The values in this table were calculated, not taken from elsewhere: formation energy, mean nearest-neighbour distance and density for 18 crystals of four elements, from PBE runs in the unnamed plane-wave code. The mean atomic mass was derived from the formula rather than from the runs.

| crystal | formation energy (eV/atom) | mean nearest-neighbour distance (Å) | density (g/cm³) | mean atomic mass (u) |
|---|---|---|---|---|
| PtIrSiGe (Pm) | −0.55 | 2.436 | 12.97 | 122.00 |
| Pt7IrSi6Ge2 (Pm) | −0.62 | 2.439 | 12.45 | 116.97 |
| BaHgSeO (Pm) | −1.28 | 2.486 | 7.13 | 108.22 |
| ReMoTe2S2 (Imm2) | −0.48 | 2.505 | 7.43 | 100.25 |
| Hf4TeSe2S5 (Cm) | −1.40 | 2.604 | 6.39 | 96.65 |
| Hf5NbCN5 (P3m1) | −1.45 | 2.262 | 12.58 | 88.95 |
| ZrHfTaN3 (P3m1) | −1.41 | 2.242 | 11.82 | 82.11 |
| GaSbTeS2 (Imm2) | −0.19 | 2.464 | 3.94 | 76.64 |
| NbSnPb2O6 (P4/mmm) | −1.64 | 2.206 | 8.48 | 72.20 |
| TaIr2RuO8 (Cmm2) | −1.35 | 1.993 | 9.81 | 66.20 |
| Ti2SnPb3O9 (P4/mmm) | −1.95 | 2.148 | 8.34 | 65.34 |
| Zn2Co6BN (P4/mmm) | −0.05 | 2.010 | 7.98 | 50.92 |
| AlGaAsP (Cm) | −0.46 | 2.412 | 3.79 | 50.65 |
| ZrNbCrN3 (P3m1) | −1.01 | 2.163 | 7.29 | 46.36 |
| YAl2BiO6 (I-42m) | −2.63 | 2.007 | 6.97 | 44.78 |
| CaZr2SnO6 (P4/mmm) | −2.71 | 2.238 | 5.07 | 43.72 |
| LaYSc2O6 (P4/mmm) | −3.19 | 2.186 | 5.21 | 41.37 |
| Li2TaVO6 (R3) | −2.48 | 1.860 | 5.50 | 34.18 |

The mean nearest-neighbour distance ranged from 1.860 Å for Li2TaVO6 up to 2.604 Å for Hf4TeSe2S5. There was a general tendency for a larger mean nearest-neighbour distance to go with a higher mean atomic mass. This did not hold for CaZr2SnO6 compared with TaIr2RuO8. With a larger mean nearest-neighbour distance of 2.238 Å against 1.993 Å, CaZr2SnO6 still had a lower mean atomic mass, 43.72 u against 66.20 u. A close pair in mean nearest-neighbour distance was Pt7IrSi6Ge2 and GaSbTeS2, at 2.439 Å and 2.464 Å. Their mean atomic mass was not close at all: 116.97 u and 76.64 u.